Listed here are 12 films that contain lead together with their ionisation energy, band gap and electron affinity, which were obtained from PBE calculations in GPAW 26.7.0. Structural relaxation had been carried out separately with PBEsol, prior to the calculations reported here.

| crystal | crystal structure | film | ionisation energy (eV) | band gap (eV) | electron affinity (eV) |
|---|---|---|---|---|---|
| PbF2(010) | Pnma | 3.9 Å | 6.5 | 4.56 | 1.931 |
| CaPbH4(100) | Pmn2_1 | 5.4 Å | 3.4 | 0.89 | 2.506 |
| SnPbSeS(11-20) | R3m | 8.4 Å | 4.4 | 0.93 | 3.517 |
| Sn2PbTe2Se(11-20) | P3m1 | 8.8 Å | 4.4 | 0.70 | 3.681 |
| SnPb3Te2Se2(100) | C2/m | 14.4 Å | 3.9 | 0.32 | 3.595 |
| PbS(110) | rock salt | 16.7 Å | 4.3 | 0.84 | 3.467 |
| Li2MgPb(0001) | P6_3/mmc | 4.3 Å | 2.6 | 0.28 | 2.342 |
| SnPbTe2(11-20) | R-3m | 9.0 Å | 4.5 | 0.63 | 3.899 |
| Pb3TeSe2(010) | P2_1/m | 8.8 Å | 4.7 | 0.93 | 3.769 |
| PbTe(110) | rock salt | 13.7 Å | 4.5 | 0.81 | 3.695 |
| PbCl2(010) | Pnma | 6.7 Å | 7.2 | 2.76 | 4.458 |
| Pb2SeS(100) | P4/nmm | 8.6 Å | 4.5 | 1.04 | 3.471 |

With 4.56 eV, PbF2(010) shows the largest band gap in the table, while the smallest band gap, 0.28 eV, belongs to Li2MgPb(0001). Moving to entries with a higher ionisation energy, one usually finds that the band gap is larger as well.

One deviation concerns SnPbTe2(11-20) and CaPbH4(100), where the ionisation energy is higher for SnPbTe2(11-20) (4.5 eV, compared with 3.4 eV for CaPbH4(100)) but the band gap of SnPbTe2(11-20) (0.63 eV) is smaller than that of CaPbH4(100) (0.89 eV). The tendency is also broken by PbTe(110) and SnPbSeS(11-20), since PbTe(110), despite its higher ionisation energy (4.5 eV, compared with 4.4 eV for SnPbSeS(11-20)), has a band gap of 0.81 eV, which is smaller than the 0.93 eV of SnPbSeS(11-20).